Crystals that contain sulfur: band gap and bulk modulus

Below you'll find the band gap and bulk modulus of 7 crystals that contain sulfur. Everything was calculated in VASP at the PBE level.

| crystal | band gap (eV) | bulk modulus (GPa) |
|---|---|---|
| LiTi4CuS8 (F-43m) | 0.000 | 79 |
| Lu4SeS3 (Pm-3m) | 0.000 | 99 |
| ErS (rock salt) | 0.000 | 68 |
| SnPb2SeS2 (Cm) | 0.404 | 39 |
| VCu3Se3S (R3m) | 0.815 | 37 |
| Zn3CdSe2S2 (Pm) | 0.843 | 58 |
| ZnCd3S4 (P-43m) | 1.201 | 57 |

Crystals with a higher bulk modulus mostly have a smaller band gap. It doesn't hold for Zn3CdSe2S2 compared with SnPb2SeS2. Its bulk modulus is higher (58 GPa against 39 GPa), yet its band gap, at 0.843 eV, is larger than that of SnPb2SeS2, at 0.404 eV.